### Calculated band gaps of crystals that contain chlorine

This table holds calculated band gaps for 11 crystals that contain chlorine. The calculations used HSE06@PBE as implemented in GPAW. The crystal structures were relaxed beforehand with PBEsol. The column of mean atomic mass comes from the chemical formula alone.

```json
[
  {"crystal": "Ca2PCl", "structure": "P3m1", "band gap (eV)": 2.7, "mean atomic mass (u)": 36.65},
  {"crystal": "Ag6HgCl8", "structure": "Fm-3m", "band gap (eV)": 2.3, "mean atomic mass (u)": 75.43},
  {"crystal": "Cs3BiCl6", "structure": "Fm-3m", "band gap (eV)": 4.9, "mean atomic mass (u)": 82.04},
  {"crystal": "Na3BrCl2", "structure": "I4/mmm", "band gap (eV)": 5.9, "mean atomic mass (u)": 36.63},
  {"crystal": "Ca5Br8Cl2", "structure": "P4/n", "band gap (eV)": 5.8, "mean atomic mass (u)": 60.70},
  {"crystal": "Cs2HfCl6", "structure": "Fm-3m", "band gap (eV)": 5.7, "mean atomic mass (u)": 73.00},
  {"crystal": "K2ClF", "structure": "P4/mmm", "band gap (eV)": 7.0, "mean atomic mass (u)": 33.16},
  {"crystal": "GaCl2", "structure": "Pnna", "band gap (eV)": 4.6, "mean atomic mass (u)": 46.87},
  {"crystal": "RbPbIBrCl", "structure": "Pmmm", "band gap (eV)": 1.9, "mean atomic mass (u)": 106.98},
  {"crystal": "BaCl2", "structure": "fluorite", "band gap (eV)": 6.9, "mean atomic mass (u)": 69.41},
  {"crystal": "In2BrCl", "structure": "R-3m", "band gap (eV)": 1.5, "mean atomic mass (u)": 86.25}
]
```

In2BrCl sits at the bottom in band gap with 1.5 eV. K2ClF sits at the top with 7.0 eV. A larger band gap mostly goes with a lower mean atomic mass in this table. One case against the trend: for Cs2HfCl6 the band gap is 5.7 eV and the mean atomic mass is 73.00 u, for Ca2PCl the band gap is 2.7 eV and the mean atomic mass is 36.65 u. The larger band gap here comes with the higher mean atomic mass. K2ClF (7.0 eV) and BaCl2 (6.9 eV) match in band gap. Their mean atomic mass differs: 33.16 u for K2ClF, 69.41 u for BaCl2.